This table covers 11 films that contain arsenic. Their electron affinity and band gap were calculated in GPAW at the LDA level. Structural relaxation was done separately, with r2SCAN.

```
crystal	crystal structure	film	electron affinity (eV)	band gap (eV)
Al3BiSbAs(11-20)	P3m1	4.3 Å	3.629	1.558
GaAs(001)	Pa-3	7.1 Å	4.064	1.319
AlIn2AsP2(010)	Cm	10.3 Å	4.391	1.019
Al4Sb2AsP(010)	Cm	8.3 Å	4.207	0.972
Al2GaAsP2(010)	Imm2	9.8 Å	4.743	0.829
InAs(110)	zinc blende	8.6 Å	4.192	0.827
GaIn2AsP2(010)	Cc	18.5 Å	4.499	0.776
CuSiAsS(11-20)	R3m	7.5 Å	4.897	0.538
Ga2AsN(11-20)	R3m	7.2 Å	4.636	0.532
GaAlAs2(100)	Pmn2_1	6.1 Å	5.088	0.361
TiRhAs(110)	half-Heusler	4.1 Å	4.222	0.237
```

The largest band gap in the table belongs to Al3BiSbAs(11-20) (1.558 eV), the smallest to TiRhAs(110) (0.237 eV). As the band gap rises, the electron affinity mostly drops, though not in every case. Al2GaAsP2(010) runs against this trend: its band gap is larger than that of TiRhAs(110) (0.829 eV against 0.237 eV), yet its electron affinity, at 4.743 eV, is larger than the 4.222 eV of TiRhAs(110).